Using VASP at the LAK level, we have calculated the minimum direct gaps of 8 crystals of space group P3m1. The results are collected in the table below. All structures had been optimised with LDA before the present calculations. The mean atomic mass requires no calculation, as it is fixed by the chemical formula.

| crystal | mean atomic mass (u) | minimum direct gap (eV) |
|---|---|---|
| CaZrO3 | 35.9 | 4.31 |
| MgZn3O4 | 35.6 | 1.96 |
| Zn5HgS6 | 60.0 | 1.90 |
| GaB2PN2 | 25.1 | 1.84 |
| Ga7InN8 | 44.7 | 1.65 |
| Zn5HgTe6 | 107.8 | 1.35 |
| Zn5HgSe6 | 83.4 | 1.32 |
| Zn5CdTe3S3 | 76.5 | 0.46 |

The minimum direct gap and the mean atomic mass broadly move in opposite directions: where the former is larger, the latter is usually lower. CaZrO3 and GaB2PN2 run counter to this tendency. The minimum direct gap of CaZrO3 (4.31 eV) exceeds that of GaB2PN2 (1.84 eV), whereas the mean atomic mass of CaZrO3 (35.9 u) is higher than that of GaB2PN2 (25.1 u). Another deviation concerns Zn5HgTe6 and Zn5CdTe3S3. Although the minimum direct gap of Zn5HgTe6 is larger (1.35 eV versus 0.46 eV), its mean atomic mass is higher (107.8 u versus 76.5 u).